We run UPET with PET-OMat-S on 10 films that contain strontium and report their calculated mean nearest-neighbour distance and surface energy in the table.

```
crystal	crystal structure	film	mean nearest-neighbour distance (Å)	surface energy (J/m²)
SrN6(010)	Fddd	5.7 Å	1.38	0.25
SrCaSi(001)	Pnma	18.0 Å	3.07	0.55
Sr2SeS(110)	P4/mmm	9.3 Å	3.04	0.35
SrSnS2(010)	P2_1/c	5.8 Å	2.69	0.20
Sr2LaTaAs4(100)	C2/m	21.4 Å	2.81	0.95
SrCd2Sb2(11-20)	P-3m1	9.6 Å	2.98	0.40
SrZrBi2(11-20)	R-3m	8.6 Å	3.02	0.55
SrZnGaPt(11-20)	R3m	10.9 Å	2.70	0.73
SrCuSb(11-20)	P6_3/mmc	8.9 Å	2.77	0.72
SrPdPtAs2(110)	P4/nmm	4.4 Å	2.61	0.56
```

The surface energy reaches its maximum for Sr2LaTaAs4(100) (0.95 J/m²) and its minimum for SrSnS2(010) (0.20 J/m²). Across the table, the surface energy gives no clear guide to the mean nearest-neighbour distance.